This table holds calculated mean nearest-neighbour distance and density for 14 crystals that contain mercury. The method is LDA, and the program is GPAW.

| crystal | structure | mean nearest-neighbour distance (Å) | density (g/cm³) |
|---|---|---|---|
| Cd2HgSeS2 | P3m1 | 2.52 | 6.27 |
| ZnHg3TeSe2S | Amm2 | 2.53 | 7.66 |
| Hg2SnSe4 | I-4 | 2.57 | 7.46 |
| MgCdHgSe3 | P3m1 | 2.58 | 5.94 |
| Cu2HgI4 | P-42m | 2.59 | 6.45 |
| Cd3HgTe3S | Imm2 | 2.62 | 6.51 |
| Nb3Hg | Pm-3n | 2.67 | 11.40 |
| Hg2TeSe | P3m1 | 2.67 | 8.24 |
| Hg3Te2Se | P3m1 | 2.71 | 8.23 |
| Zr3Nb3Hg2 | R32 | 2.73 | 10.47 |
| Ag3Hg | Cu3Au type | 2.88 | 12.82 |
| LaHg2 | P6/mmm | 3.02 | 12.20 |
| Y2CdHg | P4/mmm | 3.14 | 8.52 |
| Hg3Sb | Cu3Au type | 3.18 | 13.16 |

The density ranges from 5.94 g/cm³ for MgCdHgSe3 up to 13.16 g/cm³ for Hg3Sb. Crystals with a higher density mostly have a larger mean nearest-neighbour distance too. Compare ZnHg3TeSe2S and Cu2HgI4. The density of ZnHg3TeSe2S is higher, 7.66 g/cm³ against 6.45 g/cm³, but its mean nearest-neighbour distance is smaller: 2.53 Å against 2.59 Å. Averaged over the 4 crystals that contain cadmium, the density is 6.81 g/cm³. Over the remaining ones it is 9.81 g/cm³.

A calculation of this kind does not settle whether each crystal can be made. Several may exist only on paper.